**Crystals of space group P3m1: formation energy and Fermi velocity**

The table lists the formation energy and Fermi velocity of 11 crystals of space group P3m1, all calculated with PBE in GPAW.

```
crystal	formation energy (eV/atom)	mean Fermi velocity (×10⁵ m/s)
CoSnN2	0.46	3.5
TaCdSb2	0.41	1.6
GaSnPbH	0.19	5.7
TaWPC	0.12	2.7
InCuAg2	0.10	10.4
TaNbGe	0.04	4.1
TiMoGe	-0.02	2.5
VPbSbN	-0.16	6.0
ZnHgBiBr	-0.19	3.5
TiNbB	-0.25	2.6
AlCuPt	-0.35	6.9
```

We find the highest Fermi velocity for InCuAg2, at 10.4 ×10⁵ m/s, and the lowest Fermi velocity for TaCdSb2, at 1.6 ×10⁵ m/s. We see no clear link between the Fermi velocity and the formation energy here. On average, the Fermi velocity is 2.8 ×10⁵ m/s for the 3 crystals that contain tantalum and 5.1 ×10⁵ m/s for the others.